Films that contain phosphorus: band gap and ionisation energy

This entry recorded the band gap and ionisation energy of 7 films that contain phosphorus. All values were calculated at the WC level with SIESTA.

| crystal | crystal structure | film | band gap (eV) | ionisation energy (eV) |
|---|---|---|---|---|
| LiZnP(110) | half-Heusler | 10.2 Å | 1.1 | 4.02 |
| Li2ZnCdP2(11-20) | R3m | 8.4 Å | 1.3 | 4.09 |
| GaIn2P3(100) | I-4m2 | 8.1 Å | 1.2 | 5.07 |
| In2PN(11-20) | P3m1 | 7.8 Å | 0.7 | 5.25 |
| GaInAsP(11-20) | R3m | 4.0 Å | 1.7 | 5.28 |
| InBP2(11-20) | R3m | 3.7 Å | 1.3 | 5.42 |
| Al3As2P(010) | Imm2 | 6.0 Å | 0.4 | 5.43 |

The ionisation energy ranged from 4.02 eV for LiZnP(110) to 5.43 eV for Al3As2P(010). Between the band gap and the ionisation energy, the table revealed no consistent tendency. Averaged over the 4 crystals that contain indium, the ionisation energy was 5.25 eV, and over the rest 4.51 eV.